The band gap, volume per atom, minimum optical phonon frequency and formation energy of 11 crystals that contain aluminium appear in the table that follows. They come from calculations with PBE, carried out in the unnamed plane-wave code.

| crystal | band gap (eV) | volume per atom (Å³) | min. optical phonon at Γ (cm⁻¹) | formation energy (eV/atom) |
|---|---|---|---|---|
| LiAl3 (Cu3Au type) | 0.000 | 16.301 | 207.95 | -0.11 |
| AlGa5N6 (P31m) | 2.086 | 11.568 | 144.22 | -0.60 |
| ScAlGaN3 (C2/c) | 1.996 | 9.980 | 130.09 | -0.95 |
| Al5CoNi4 (P4/m) | 0.000 | 12.019 | 118.67 | -0.64 |
| Al5AsP4 (Imm2) | 1.460 | 21.373 | 90.38 | -0.60 |
| AlAuTe2 (R-3m) | 0.000 | 24.598 | 50.51 | -0.15 |
| AlAgTe2 (R-3m) | 0.000 | 25.048 | 48.92 | -0.21 |
| AlCuO2 (P3m1) | 0.000 | 11.456 | 47.60 | -1.60 |
| Ta3Al2W3C4 (P-3m1) | 0.000 | 12.953 | 44.34 | -0.27 |
| LuAlO3 (R-3c) | 4.964 | 10.182 | -89.85 | -3.20 |
| KTi2AlO6 (P4/mmm) | 1.038 | 11.486 | -335.41 | -2.27 |

The formation energy and the volume per atom broadly rise together: the crystals with a higher formation energy are, for the most part, those with a larger volume per atom. Compare LiAl3 with AlAgTe2. The formation energy of LiAl3 is higher (-0.11 eV/atom against -0.21 eV/atom), while its volume per atom is smaller (16.301 Å³ against 25.048 Å³). The largest volume per atom in the table belongs to AlAgTe2, at 25.048 Å³, and the smallest to ScAlGaN3, at 9.980 Å³. Taking the 3 crystals that contain oxygen on their own, we find a mean volume per atom of 11.041 Å³. For the remainder the mean is 16.730 Å³. With PBE, the calculated band gaps are generally smaller than measured ones. Look first at the sign of each phonon frequency in the table. A minus sign marks an imaginary frequency, and one such frequency is enough to show that the structure is not stable in this form.